Each row of the table is one of 14 films with (110) faces. The ionisation energy, electron affinity and band gap are given for each. The calculations used HSE06@PBE and were run in GPAW 26.7.0. All structures had already been relaxed with PBEsol. The calculations here used those structures.

| crystal | crystal structure | film | ionisation energy (eV) | electron affinity (eV) | band gap (eV) |
|---|---|---|---|---|---|
| SrCaF4(110) | – | 8 Å, Ca at the surface | 8.67 | 1.0 | 7.7 |
| LiCl(110) | rock salt | 16.1 Å | 7.67 | 1.3 | 6.4 |
| CsF(110) | rock salt | 10.5 Å | 6.81 | 0.7 | 6.1 |
| CsCl(110) | CsCl type | 8.6 Å | 6.40 | 0.8 | 5.6 |
| SiCO4(110) | C222_1 | 13.3 Å | 10.06 | 4.9 | 5.2 |
| AlN(110) | – | 11 Å, Al at the surface | 6.53 | 2.7 | 3.9 |
| SiC(110) | zinc blende | 6.2 Å, H-capped | 5.79 | 2.3 | 3.4 |
| GaN(110) | zinc blende | 11.1 Å | 6.63 | 3.8 | 2.8 |
| InAlN2(110) | I-42d | 10.0 Å | 6.15 | 4.1 | 2.1 |
| PbSe(110) | rock salt | 17.5 Å | 4.96 | 3.8 | 1.1 |
| Pb5TeS4(110) | I4/m | 20.1 Å | 4.48 | 3.5 | 1.0 |
| Hg5Te3Se2(110) | – | 12 Å, Se at the surface | 5.43 | 4.7 | 0.7 |
| BeSnP2(110) | I-42d | 5.7 Å | 5.68 | 5.1 | 0.6 |
| ZnSnSb2(110) | – | 9 Å, Sb at the surface | 4.73 | 4.3 | 0.5 |

Which crystal has the largest electron affinity? It is BeSnP2(110), at 5.1 eV. The smallest belongs to CsF(110), at 0.7 eV. The electron affinity and the band gap tend to move in opposite directions in this table. A crystal with a larger electron affinity will most often have a smaller band gap. A few may break the pattern. The trend does not hold for every pair. Compare SiCO4(110) with Pb5TeS4(110). The electron affinity of SiCO4(110) is 4.9 eV, that of Pb5TeS4(110) is 3.5 eV. But the band gap of SiCO4(110) is larger, at 5.2 eV against 1.0 eV.